Calculations with MACE-MPA-0 in MACE 0.3.16 provided the elastic constant C12 and Debye temperature of 15 crystals of space group R-3m, which are presented in the following table.

| crystal | C12 (GPa) | elastic Debye temperature (K) |
|---|---|---|
| Ca3In3CdPb | 18.9 | 155.13 |
| NbSn3S8 | 25.4 | 266.08 |
| TaNbGe2 | 87.8 | 305.82 |
| CaGe2 | 29.0 | 315.97 |
| In2Fe4Co | 101.3 | 340.80 |
| MnNiS2 | 45.0 | 378.50 |
| AlNiCu2 | 94.0 | 411.00 |
| FeCo6 | 114.0 | 423.84 |
| Zn2GaIn3O8 | 98.9 | 437.06 |
| Si3Ge | 50.1 | 462.01 |
| LaZrN2 | 86.6 | 532.98 |
| ZrHf2Ti2N5 | 163.3 | 566.53 |
| NaLi3Nb4N8 | 108.5 | 611.01 |
| Mg4Zn3O7 | 100.2 | 626.24 |
| Sc4VN5 | 113.6 | 850.29 |

A positive relation between elastic constant C12 and Debye temperature is apparent. Crystals whose elastic constant C12 is higher generally have a higher Debye temperature, though not in every case. One departure from the trend concerns In2Fe4Co and Si3Ge. With 101.3 GPa against 50.1 GPa, In2Fe4Co has the higher elastic constant C12, but its Debye temperature (340.80 K) is lower than that of Si3Ge (462.01 K).

A further exception concerns FeCo6 and Mg4Zn3O7: FeCo6 has the higher elastic constant C12 (114.0 GPa against 100.2 GPa), yet its Debye temperature is lower than that of Mg4Zn3O7 (423.84 K against 626.24 K). Sc4VN5 shows the highest Debye temperature in the set, 850.29 K, while the lowest Debye temperature, 155.13 K, is found for Ca3In3CdPb. A comparison of FeCo6 and Sc4VN5 shows that a nearly equal elastic constant C12 (114.0 GPa, 113.6 GPa) can go with a clearly different Debye temperature (423.84 K, 850.29 K). Taking separately the 4 crystals that contain nitrogen, one finds a mean Debye temperature of 640.20 K for them and of 374.77 K for the rest.